Using UPET with PET-MAD-S 1.6, we obtained the mean nearest-neighbour distance and minimum optical phonon frequency of 10 crystals of three elements, listed below.

```
crystal   structure  mean nearest-neighbour distance (Å)  min. optical phonon at Γ (cm⁻¹)
B4P3N           R3m                               1.8179                            181.7
Al4RuOs        C2/m                               2.5918                            125.8
YInN2          R-3m                               2.3745                            118.1
MgCdS2          R3m                               2.4738                             63.0
GaBSb2         P3m1                               2.3870                             62.4
CdAg5Sn2       Pmm2                               2.9610                             48.0
Na6BiSb       P-6m2                               3.1262                             35.8
MgTiF6          R-3                               1.8820                            -28.6
SrMgBr4      P4/mmm                               3.0267                            -87.1
Ti2P4S        P-6m2                               2.3359                           -309.0
```

The mean nearest-neighbour distance does not follow the minimum optical phonon frequency in any obvious way here. The minimum optical phonon frequency is highest for B4P3N (181.7 cm⁻¹) and lowest for Ti2P4S (-309.0 cm⁻¹). Negative entries in the table of phonon frequencies stand for imaginary frequencies. Where they occur, the structure is not stable in the form considered.